## Results for surface energy and mean nearest-neighbour distance of films that contain tungsten

Below, 6 films that contain tungsten are listed together with their surface energy and mean nearest-neighbour distance, which were obtained from PBEsol calculations in SIESTA.

\begin{tabular}{lrrrr}
\hline
crystal & crystal structure & film & surface energy (J/m²) & mean nearest-neighbour distance (Å) \\
\hline
WSn2(0001) & P6\_222 & 12.5 Å & 1.11 & 2.78 \\
TaWMo(100) & Fmm2 & 8.0 Å & 4.00 & 2.61 \\
AlCoW(0001) & P3\_112 & 10.7 Å & 2.13 & 2.50 \\
HfWN2(11-20) & P-6m2 & 5.5 Å & 1.07 & 2.11 \\
TiWN2(10-10) & P-3m1 & 4.9 Å & 2.41 & 2.04 \\
WO2(100) & rutile & 5.0 Å & 2.13 & 1.94 \\
\hline
\end{tabular}

The surface energy ranges from 1.07 J/m² for HfWN2(11-20) to 4.00 J/m² for TaWMo(100). In this set, the surface energy and the mean nearest-neighbour distance appear to be unrelated.